# Computed Debye temperature, elastic constant C11, elastic constant C12 and lattice parameter a of crystals with the spinel structure

The table lists the Debye temperature, elastic constant C11, elastic constant C12 and lattice parameter a of 9 crystals with the spinel structure, calculated with PET-OMat-S in UPET.

\begin{tabular}{lrrrr}
\hline
crystal & elastic Debye temperature (K) & C11 (GPa) & C12 (GPa) & a (Å) \\
\hline
In2CdSe4 & 176.4 & 60.48 & 46 & 11.582 \\
Cr2CdSe4 & 244.6 & 88.45 & 55 & 10.865 \\
ZnIn2S4 & 302.6 & 90.37 & 54 & 10.740 \\
In2FeS4 & 307.1 & 95.13 & 56 & 10.671 \\
Cr2CdS4 & 298.9 & 97.03 & 68 & 10.317 \\
Co2NiTe4 & 242.8 & 135.71 & 61 & 10.590 \\
Mg2TiO4 & 678.5 & 227.05 & 109 & 8.469 \\
MgAl2O4 & 841.6 & 265.47 & 137 & 8.172 \\
ZnAl2O4 & 752.4 & 282.95 & 143 & 8.178 \\
\hline
\end{tabular}

The Debye temperature is highest for MgAl2O4 (841.6 K) and lowest for In2CdSe4 (176.4 K). In most cases, the crystal with the larger lattice parameter a has the lower Debye temperature.

Counterexample: ZnIn2S4 and Co2NiTe4. Lattice parameter a: 10.740 Å and 10.590 Å. Debye temperature: 302.6 K and 242.8 K. So ZnIn2S4 has the larger lattice parameter a and yet the higher Debye temperature. Likewise, In2FeS4 has a larger lattice parameter a than Cr2CdS4 (10.671 Å compared with 10.317 Å), whereas its Debye temperature is higher (307.1 K compared with 298.9 K). Mean Debye temperature: 757.5 K for the 3 crystals that contain oxygen, 262.1 K for the rest.